**Computed values of formation energy and mean nearest-neighbour distance for crystals that contain nitrogen**

The 9 crystals that contain nitrogen in the table below are compared by their formation energy and mean nearest-neighbour distance, which were computed with SIESTA at the PW91 level. The mean atomic mass is included for comparison, and it is obtained from the chemical formula rather than from the calculations.

| crystal | structure | mean atomic mass (u) | formation energy (eV/atom) | mean nearest-neighbour distance (Å) |
|---|---|---|---|---|
| Ni2BrN | P3m1 | 53 | 0.15 | 1.99 |
| TiTaCN | R3m | 64 | -1.28 | 2.17 |
| MgHf4ZnI2N6 | I4/mmm | 82 | -1.34 | 2.31 |
| ZrHfCN | P3m1 | 74 | -1.37 | 2.31 |
| ZrTi7N4 | Cm | 40 | -1.47 | 2.09 |
| ZrHfNb4N6 | C2/m | 60 | -1.50 | 2.20 |
| TiTaN2 | P-6 | 64 | -1.62 | 2.07 |
| ZrHfTi4N6 | C2/m | 45 | -1.96 | 2.15 |
| LaVN2F2 | Imma | 43 | -2.31 | 1.90 |

The mean nearest-neighbour distance and the mean atomic mass appear to be linked, since a larger mean nearest-neighbour distance generally comes with a higher mean atomic mass in this set. ZrTi7N4 does not follow this trend, however: its mean nearest-neighbour distance is larger than that of Ni2BrN (2.09 Å against 1.99 Å), yet its mean atomic mass, 40 u, is lower than the 53 u of Ni2BrN. It should be kept in mind that calculations of this kind do not show whether all of these crystals can actually be made, and some of them exist only on paper.